Calculations with PET-MAD-S 1.6 in UPET 0.3.1 supplied the minimum optical phonon frequency, density and maximum zone-centre phonon frequency without LO shift shown for the 8 crystals that contain oxygen in this table.

```
crystal     structure  min. optical phonon at Γ (cm⁻¹)  density (g/cm³)  max. phonon at Γ, no LO shift (cm⁻¹)
TaNbP2O10          Pm                           -479.9             4.80                               1312.66
HfSiSn2O8         R3m                           -155.3             3.12                               1092.64
TaNbSb2O10         Pm                            -29.9             5.85                                983.60
W3MoO12          Pmmm                           -334.4             6.38                                966.05
MgCd2WO6         I4/m                           -189.8             7.67                                878.42
SrBi2O6         P-31m                             87.6             6.93                                574.52
SrCd3O4         Pm-3m                             97.4             7.24                                443.40
Ca3SiO          Pm-3m                            131.7             2.64                                355.20
```

No crystal here exceeds TaNbP2O10 in maximum zone-centre phonon frequency without LO shift, and none falls below Ca3SiO, whose value of 355.20 cm⁻¹ compares with 1312.66 cm⁻¹ for TaNbP2O10. The maximum zone-centre phonon frequency without LO shift and the minimum optical phonon frequency largely move against each other, and a lower minimum optical phonon frequency is found mostly among the crystals whose maximum zone-centre phonon frequency without LO shift is higher. Not every pair follows it, however. For HfSiSn2O8 the maximum zone-centre phonon frequency without LO shift is 1092.64 cm⁻¹ and for W3MoO12 it is 966.05 cm⁻¹, so HfSiSn2O8 has the higher maximum zone-centre phonon frequency without LO shift, but its minimum optical phonon frequency of -155.3 cm⁻¹ is higher than the -334.4 cm⁻¹ found for W3MoO12. Although TaNbSb2O10 and W3MoO12 are almost equal in maximum zone-centre phonon frequency without LO shift (983.60 cm⁻¹ and 966.05 cm⁻¹), they differ markedly in minimum optical phonon frequency (-29.9 cm⁻¹ and -334.4 cm⁻¹).

Negative values in the phonon table stand for imaginary frequencies, which show that the structure is not stable in this form.